## Effective electron mass, effective hole mass and band gap of crystals that contain sodium

Using VASP and PBEsol, the effective electron mass, effective hole mass and band gap were calculated for 15 crystals that contain sodium. The results are tabulated below.

\begin{tabular}{lrrrr}
\hline
crystal & structure & electron mass (mₑ) & hole mass (mₑ) & band gap (eV) \\
\hline
CsNaPb2I6 & P4/mmm & 0.16 & 0.12 & 1.216 \\
NaIn2AgSe4 & Pc & 0.07 & 0.18 & 0.371 \\
NaSrSb & P-62m & 0.16 & 0.24 & 0.939 \\
NaLi2P & Heusler & 0.31 & 0.36 & 1.351 \\
Na2Cd3SeS3 & R3m & 0.15 & 0.44 & 1.181 \\
NaAlSe2 & I-42d & 0.21 & 0.55 & 2.525 \\
RbNa3Br4 & Pm-3m & 0.34 & 1.02 & 3.657 \\
CsNaSe & P4/nmm & 0.32 & 1.37 & 1.335 \\
NaHfCuN2 & P-4m2 & 0.29 & 1.40 & 0.367 \\
NaLiS2 & P-3m1 & 0.50 & 1.43 & 1.127 \\
K3NaTeSeO6 & P3 & 1.33 & 1.95 & 3.836 \\
NaP2HO6 & R32 & 0.30 & 2.19 & 1.880 \\
Na3VTe4 & P-43m & 2.49 & 2.26 & 1.005 \\
NaGaSi2O6 & C2/c & 0.41 & 2.96 & 4.377 \\
Na2SeO4 & Cmcm & 0.55 & 3.24 & 3.335 \\
\hline
\end{tabular}

The largest effective electron mass in the table belongs to Na3VTe4 (2.49 mₑ), and the smallest to NaIn2AgSe4 (0.07 mₑ). The effective electron masses and effective hole masses broadly follow each other: where the effective electron mass is larger, the effective hole mass is mostly larger too.

The trend does not hold for RbNa3Br4 and NaP2HO6. Although the effective electron mass of RbNa3Br4 is larger (0.34 mₑ compared with 0.30 mₑ), its effective hole mass of 1.02 mₑ is smaller than the 2.19 mₑ of NaP2HO6. A further exception is K3NaTeSeO6 compared with NaGaSi2O6: the effective electron mass of K3NaTeSeO6 is larger (1.33 mₑ against 0.41 mₑ), yet its effective hole mass is smaller (1.95 mₑ against 2.96 mₑ). It is known that PBEsol usually gives band gaps smaller than those measured. Not every crystal considered here is necessarily one that can be made, and calculations of this kind do not settle the question. Some exist only on paper.